**Crystals that contain zinc: elastic constant C11, elastic constant C44 and volume per atom**

Calculated elastic constant C11, elastic constant C44 and volume per atom for 11 crystals that contain zinc. Method PBEsol, program VASP.

| crystal | structure | C11 (GPa) | C44 (GPa) | volume per atom (Å³) |
|---|---|---|---|---|
| ZnO | rock salt | 257 | 83 | 9.760 |
| ZnSe | P4_2/mnm | 71 | 21 | 23.640 |
| ZnNi2Cu | Heusler | 209 | 134 | 11.142 |
| ZnBeS2 | P3m1 | 142 | 38 | 16.686 |
| ZnSnBi2O6 | R3 | 195 | 31 | 13.382 |
| ZnGaAu | half-Heusler | 105 | 18 | 18.188 |
| ZnGaNi2 | P4/mmm | 180 | 112 | 11.686 |
| MgZnPI | P3m1 | 66 | 6 | 27.793 |
| MgZnNF | P-6m2 | 183 | 47 | 11.896 |
| Ac2ZnHg | Heusler | 71 | 28 | 29.928 |
| ZnSnO3 | R-3 | 294 | 29 | 11.454 |

The largest volume per atom belongs to Ac2ZnHg (29.928 Å³) and the smallest to ZnO (9.760 Å³). Crystals with a higher elastic constant C11 mostly have a smaller volume per atom.

ZnSnBi2O6 and ZnGaNi2 go against the trend. Elastic constant C11: 195 GPa and 180 GPa. Volume per atom: 13.382 Å³ and 11.686 Å³, so the volume per atom of ZnSnBi2O6 is larger. 3 crystals contain oxygen. Their mean volume per atom is 11.532 Å³, against 18.870 Å³ for the rest.